None of the values in this table are measured. The elastic constant C44, minimum direct gap and lattice parameter a of these 7 crystals with the zinc-blende structure come from PW91 calculations carried out in VASP 6.6.1.

| crystal | C44 (GPa) | minimum direct gap (eV) | a (Å) |
|---|---|---|---|
| CuI | 21 | 1.1 | 6.077 |
| CdS | 25 | 1.0 | 5.930 |
| AlAs | 52 | 1.8 | 5.730 |
| CuCl | 15 | 0.6 | 5.420 |
| BAs | 144 | 3.3 | 4.819 |
| AlN | 181 | 4.0 | 4.400 |
| SiC | 241 | 4.6 | 4.380 |

The elastic constant C44 runs from 15 GPa for CuCl up to 241 GPa for SiC. You will see that minimum direct gap and elastic constant C44 tend to rise together: where the minimum direct gap is larger, the elastic constant C44 is mostly higher as well. The tendency does not hold everywhere. Take CuI and CdS: CuI has the larger minimum direct gap, 1.1 eV against 1.0 eV, but its elastic constant C44 of 21 GPa is lower than the 25 GPa of CdS.